For 16 point defects in crystals that contain gallium, the table gives the outward shift of the neighbours and defect formation energy. These are calculated values, obtained with PBEsol in the unnamed plane-wave code.

```
crystal        crystal structure                                               defect  mean outward shift of neighbours (Å)  defect formation energy (eV)
AlGaIn3Sb5                   R3m           In vacancy (site 1 of 3), cell of 39 atoms                                −0.473                         1.774
Ga3In2P3S3                  Pmm2   Ga vacancy (next to 3 P and 1 S), cell of 32 atoms                                −0.455                         3.759
Al2Ga2Sb3As                  R3m           Sb vacancy (site 3 of 3), cell of 31 atoms                                −0.236                         2.962
Ga4Sb2AsP                     Cm    Ga-on-Sb antisite (site 1 of 2), cell of 32 atoms                                −0.169                         0.929
AlGaInSb3                   Imm2                  Ga-on-In antisite, cell of 30 atoms                                −0.131                        −0.114
Ga3In3As5P                    R3     P-on-In antisite (site 2 of 3), cell of 24 atoms                                −0.098                         1.665
AlGa2InO6                     Cm    Al-on-Ga antisite (6-fold site), cell of 30 atoms                                −0.059                        −2.852
HfTiGa4                    I-4m2                         Ti vacancy, cell of 23 atoms                                −0.053                         1.912
ScZrGa2Ge2                  Amm2           Ga vacancy (site 1 of 2), cell of 35 atoms                                −0.051                         1.046
GaAlN2                     P-4m2  N vacancy (next to 2 Al and 2 Ga), cell of 31 atoms                                −0.035                         4.489
GaFe6Bi                    P-6m2           Fe vacancy (site 1 of 2), cell of 23 atoms                                 0.004                         0.694
LaGa3Pd2                  P6/mmm                  Ga-on-Pd antisite, cell of 36 atoms                                 0.049                         1.050
Ga2SbAs                    P-4m2                  Sb-on-As antisite, cell of 32 atoms                                 0.125                         0.373
Al3Ga2InAs2P4                 P1    In-on-Al antisite (site 3 of 3), cell of 36 atoms                                 0.134                         0.730
LaGaSe2O                  Pca2_1                          O vacancy, cell of 39 atoms                                 0.190                         5.301
YGaO3                        R32                         Ga vacancy, cell of 39 atoms                                 0.195                         7.968
```

Sorting the crystals by outward shift of the neighbours does not put them in any recognizable order of defect formation energy. The 3 crystals that contain oxygen have a mean outward shift of the neighbours of 0.109 Å, and the others one of −0.107 Å. Defects are taken as neutral, and atoms removed or added are exchanged with the pure elements.